Band gap and effective hole mass of crystals that contain nitrogen, computed values

Listed here are 6 crystals that contain nitrogen together with their band gap and effective hole mass, which were computed with r2SCAN+SOC using VASP. The calculations start from structures that had already been relaxed with PBEsol. The mean atomic mass needs no calculation of the crystal and is obtained from the formula alone.

```
crystal  structure  band gap (eV)  hole mass (mₑ)  mean atomic mass (u)
B2PN         P-4m2           0.59            0.31                  16.7
NdCN2F        Cmcm           1.28            0.74                  40.7
BiCN2F        Cmcm           1.67            0.60                  53.6
ScCN2F        Cmcm           2.26            0.78                  20.8
ScGaN2        P3m1           2.63            2.30                  35.7
ScAl2N3       P3m1           3.41            1.78                  23.5
```

In general, a larger effective hole mass goes along with a larger band gap in this set. This is not without exceptions. NdCN2F, whose effective hole mass of 0.74 mₑ is larger than that of BiCN2F (0.60 mₑ), has a band gap of 1.28 eV, which is smaller than the 1.67 eV of BiCN2F. Taken separately, the 3 crystals that contain scandium average 1.62 mₑ in effective hole mass, and the rest average 0.55 mₑ.